The table below lists the surface energy and mean nearest-neighbour distance of 14 films with (11-20) faces, which I calculated with PET-OMat-S in UPET 0.3.1.

| crystal | crystal structure | film | surface energy (J/m²) | mean nearest-neighbour distance (Å) |
|---|---|---|---|---|
| CdSnTe3(11-20) | R3m | 4.4 Å | 0.0 | 2.86 |
| CdPbTe2(11-20) | R-3m | 9.0 Å | 0.1 | 2.89 |
| Pb3SeS2(11-20) | P-3m1 | 8.4 Å | 0.2 | 2.78 |
| In2TeC(11-20) | R3m | 8.0 Å | 0.4 | 2.35 |
| CdPb3S4(11-20) | R-3m | 6.2 Å | 0.4 | 2.64 |
| Ga3As2P(11-20) | P3m1 | 5.9 Å | 0.6 | 2.42 |
| ZnCdO2(11-20) | R3m | 8.4 Å | 0.6 | 2.00 |
| CaLi4MgSi2(11-20) | R3m | 6.7 Å | 0.7 | 2.62 |
| ThCd2(11-20) | P6/mmm | 5.0 Å | 0.8 | 3.23 |
| MgZnCuO3(11-20) | P3m1 | 8.0 Å | 0.9 | 1.92 |
| Al2Ni(11-20) | CdI2 type | 7.0 Å | 1.4 | 2.41 |
| FeNiSi4(11-20) | R-3m | 3.8 Å | 1.5 | 2.32 |
| Zr2AlC(11-20) | P6_3/mmc | 8.2 Å | 1.8 | 2.32 |
| TaSiC2(11-20) | R3m | 8.0 Å | 1.9 | 1.91 |

Sorting by mean nearest-neighbour distance roughly reverses the order by surface energy, since larger mean nearest-neighbour distances tend to come with lower surface energies. ThCd2(11-20) and In2TeC(11-20) go against this. ThCd2(11-20) has the larger mean nearest-neighbour distance of the two, 3.23 Å compared with 2.35 Å, but its surface energy, 0.8 J/m², is higher than the 0.4 J/m² of In2TeC(11-20). For Ga3As2P(11-20) I get a mean nearest-neighbour distance of 2.42 Å and for Al2Ni(11-20) one of 2.41 Å, so nearly the same. Their surface energies, 0.6 J/m² and 1.4 J/m², are clearly apart.